For 12 films with (11-20) faces, the table shows surface energy and work function. These are results of PBEsol calculations run in Quantum ESPRESSO.

| crystal | crystal structure | film | surface energy (J/m²) | work function (eV) |
|---|---|---|---|---|
| MoB2(11-20) | P6/mmm | 4.5 Å | 2.61 | 5.244 |
| CoPtO2(11-20) | R-3m | 5.6 Å | 1.91 | 4.903 |
| FeTe(11-20) | NiAs type | 4.0 Å | 0.65 | 4.885 |
| CoRu(11-20) | R-3m | 9.0 Å | 2.99 | 4.509 |
| V2AsC(11-20) | P6_3/mmc | 7.7 Å | 2.58 | 4.467 |
| CdAu(11-20) | WC type | 10.6 Å | 0.82 | 4.411 |
| RuMo(11-20) | WC type | 12.3 Å | 2.96 | 4.274 |
| Al3Ni(11-20) | R-3m | 7.0 Å | 1.45 | 4.272 |
| HfAs(11-20) | P6_3/mmc | 7.5 Å | 1.60 | 4.189 |
| TiMoC(11-20) | P3m1 | 7.5 Å | 3.30 | 3.600 |
| Na6BiSb(11-20) | P-6m2 | 8.0 Å | 0.41 | 3.551 |
| BaSrAlGa3(11-20) | P3m1 | 4.4 Å | 0.85 | 2.970 |

The work function and the surface energy appear unrelated across this table.